For 10 crystals of space group Cm, the volume per atom, formation energy and density were calculated with PBE in VASP. The results are listed in the table below. No calculation is involved in the mean atomic mass, which follows from the composition given by the formula.

```
crystal,volume per atom (Å³),mean atomic mass (u),formation energy (eV/atom),density (g/cm³)
GeSnSb4Se8,29.25,94,-0.218,5.31
LuScTa2Se8,27.63,101,-0.927,6.08
AlIn2As3,27.40,80,-0.308,4.86
Ag2P2TeS5,26.08,57,-0.115,3.60
Si3Ge4Sn,23.70,62,0.078,4.32
AlIn5AsPN4,18.29,64,-0.039,5.77
In2Ni3Au2,16.94,114,-0.039,11.20
SiGe2Sn3C6,14.00,50,0.559,5.95
MgMnGe2N4,13.58,35,0.013,4.29
ZrHf5C3N3,12.19,88,-1.438,12.05
```

In most of the table, where the mean atomic mass is higher, the density is higher as well. AlIn2As3 and SiGe2Sn3C6 run against this tendency. Although the mean atomic mass of AlIn2As3 is higher, 80 u as against 50 u, its density (4.86 g/cm³) is lower than that of SiGe2Sn3C6 (5.95 g/cm³). Compared with SiGe2Sn3C6, AlIn2As3 has heavier atoms and nevertheless a lower density. This is explained by the volume per atom, which is 27.40 Å³ for AlIn2As3 and 14.00 Å³ for SiGe2Sn3C6. In the ratio of mass to volume, the volume difference dominates. The density ranges from 3.60 g/cm³ for Ag2P2TeS5 to 12.05 g/cm³ for ZrHf5C3N3.